Below are 7 single layers with their minimum direct gap and effective electron mass, each calculated in GPAW using PBE. All structures were relaxed with PBEsol before these calculations.

| crystal | minimum direct gap (eV) | electron mass (mₑ) |
|---|---|---|
| As2Te2S | 0.789 | 0.1 |
| Ga3As3H2 | 0.826 | 0.1 |
| ScSbSe3 | 1.456 | 0.2 |
| PtSnS4 | 1.780 | 0.5 |
| Ge5SnSe3O3 | 1.793 | 1.4 |
| As2S3 | 2.233 | 0.9 |
| NaBiCl4 | 3.052 | 0.6 |

- As a rule, where the effective electron mass is larger, the minimum direct gap is larger too.
- Compare Ge5SnSe3O3 with NaBiCl4: the effective electron mass of Ge5SnSe3O3 is larger at 1.4 mₑ (against 0.6 mₑ), but its minimum direct gap of 1.793 eV is smaller than the 3.052 eV of NaBiCl4.
- Of all entries, As2Te2S shows the smallest minimum direct gap, 0.789 eV, and NaBiCl4 the largest minimum direct gap, 3.052 eV.